The 14 tellurium-doped crystals that contain sulfur in the following table are characterised by their gap between filled and empty levels and distance to the site's neighbours, each value being the result of a calculation with PBE+D3(BJ) in VASP 6.6.1.

| crystal | crystal structure | defect | gap between filled and empty levels (eV) | mean distance to neighbours (Å) |
|---|---|---|---|---|
| Mo2SeS3 | Pmm2 | Te-doped, cell of 24 atoms | 0.717 | 2.6882 |
| MoS2 | P6_3/mmc | Te-doped, cell of 24 atoms | 0.704 | 2.6928 |
| MoSeS | P-3m1 | Te-doped, cell of 24 atoms | 0.662 | 2.6958 |
| Mo4Se7S | P3m1 | Te-doped, cell of 36 atoms | 0.637 | 2.6970 |
| W2SeS3 | P3m1 | Te-doped, cell of 24 atoms | 0.711 | 2.7041 |
| GaIn3Se2S2 | R3m | Te-doped, cell of 32 atoms | 0.542 | 2.7872 |
| PtSnS4 | P2/m | Te-doped, cell of 24 atoms | 0.560 | 2.8003 |
| GaIn3Se3S | P3m1 | Te-doped, cell of 32 atoms | 0.478 | 2.8058 |
| Sn4SeS7 | Cm | Te-doped, cell of 24 atoms | 0.752 | 2.8638 |
| Sn3SeS5 | P3m1 | Te-doped, cell of 36 atoms | 0.732 | 2.8654 |
| Sn2SeS3 | P3m1 | Te-doped, cell of 24 atoms | 0.512 | 2.8704 |
| Hf4Se7S | Cm | Te-doped, cell of 24 atoms | 0.240 | 2.8758 |
| SnSeS | Cm | Te-doped, cell of 27 atoms | 0.609 | 2.8863 |
| Sb2SeSI2 | Pmc2_1 | Te-doped, cell of 24 atoms | 1.147 | 2.9059 |

Of the crystals listed, Te-doped Sb2SeSI2 has the largest gap between filled and empty levels, 1.147 eV, and Te-doped Hf4Se7S the smallest, at 0.240 eV. The distance to the site's neighbours and the gap between filled and empty levels of these crystals do not appear to be related in any clear way.